Calculated ionisation energy, electron affinity and band gap of films that contain oxygen

For 10 films that contain oxygen, the ionisation energy, electron affinity and band gap were calculated in SIESTA at the BLYP level and are listed below. Prior to the calculations, each structure was relaxed with PBEsol.

```
crystal           crystal structure                   film  ionisation energy (eV)  electron affinity (eV)  band gap (eV)
LuYO3(11-20)                   P3m1                  7.2 Å                   3.992                    1.03            3.0
YAlO3(11-20)                      –  8 Å, O at the surface                   6.181                    2.01            4.2
HfO2(110)                  I4_1/amd                  4.2 Å                   4.926                    2.05            2.9
YTaO4(010)                     P2/c                  5.4 Å                   7.284                    2.60            4.7
TiO2(001)                  I4_1/amd                  4.8 Å                   5.633                    3.78            1.8
Ga2O3(0001)                    R-3c                  9.0 Å                   6.685                    3.81            2.9
ScInO3(11-20)                   R3c                 10.8 Å                   6.236                    4.09            2.1
Li2NbBiO6(11-20)                R-3                 10.4 Å                   6.923                    6.04            0.9
GeSnO4(010)                    Cmmm                  6.6 Å                   7.399                    6.13            1.3
NbCoO4(100)                    C2/m                  5.8 Å                   6.721                    6.48            0.2
```

Electron affinity ranges from 1.03 eV for LuYO3(11-20) up to 6.48 eV for NbCoO4(100). Where band gap is larger, electron affinity is usually smaller. Compare YTaO4(010) with LuYO3(11-20). The band gap of YTaO4(010) is larger (4.7 eV against 3.0 eV), yet its electron affinity (2.60 eV) is larger than that of LuYO3(11-20) (1.03 eV). The 3 crystals that contain yttrium have a mean electron affinity of 1.88 eV. The others average 4.63 eV.